**Crystals that contain sulfur, calculated band gaps**

The table lists 9 crystals that contain sulfur with their band gaps, calculated with PBEsol in SIESTA. The calculations used structures previously relaxed with PBE. The mean atomic mass is not a calculated result. It follows from the formula.

| crystal | mean atomic mass (u) | band gap (eV) |
|---|---|---|
| Ge3SnSe3S (R3m) | 76 | 0.427 |
| Ge6TeSe2S3 (P4/mmm) | 68 | 0.000 |
| Sn4SeS7 (R3m) | 65 | 0.901 |
| Zn3Se2S (Cmcm) | 64 | 0.634 |
| V2SeS (P-6m2) | 53 | 0.000 |
| Ti2SeS (P-6m2) | 52 | 0.000 |
| Mg2Zn3SeS4 (R3m) | 45 | 1.799 |
| Zr2AsP3S12 (Pm) | 41 | 1.193 |
| Cr4AlCuS8 (F-43m) | 40 | 0.000 |

No tendency linking the band gap to the mean atomic mass can be made out from these values.

It should be kept in mind that PBEsol usually gives band gaps smaller than those measured. Calculations like these leave open whether all of the crystals can be made, and some of them exist only on paper.